**Table of surface energy and ionisation energy for films with (110) faces**

The table below covers 12 films with (110) faces. Its columns give the surface energy and ionisation energy. None of these values was measured. They come from r2SCAN calculations in the unnamed plane-wave code.

| crystal | crystal structure | film | surface energy (J/m²) | ionisation energy (eV) |
|---|---|---|---|---|
| CuBSe2(110) | I-42d | 5.6 Å | 0.3 | 5.5 |
| CdSe(110) | zinc blende | 8.8 Å | 0.4 | 6.0 |
| InSb(110) | zinc blende | 7.0 Å | 0.5 | 4.8 |
| NaH(110) | rock salt | 6.8 Å | 0.5 | 4.4 |
| BaSe(110) | rock salt | 13.9 Å | 0.7 | 4.0 |
| TiO2(110) | rutile | 16.2 Å | 0.8 | 7.6 |
| LaTaO4(110) | Cmc2_1 | 3.8 Å | 0.8 | 6.2 |
| BeSnAs2(110) | I-42d | 11.9 Å | 0.8 | 5.1 |
| ScAlN2(110) | P4/mmm | 4.3 Å | 1.2 | 3.6 |
| ThPdSn(110) | half-Heusler | 9.5 Å | 1.4 | 3.5 |
| BeO(110) | P4_2/mnm | 4.9 Å | 1.6 | 7.5 |
| NbRuSb(110) | half-Heusler | 10.9 Å | 2.0 | 4.2 |

- The highest ionisation energy belongs to TiO2(110) (7.6 eV). The lowest ionisation energy belongs to ThPdSn(110) (3.5 eV).
- The surface energy and the ionisation energy do not follow each other in any clear way in this set.
- The mean ionisation energy is 7.1 eV for the 3 crystals that contain oxygen. It is 4.6 eV for all the others.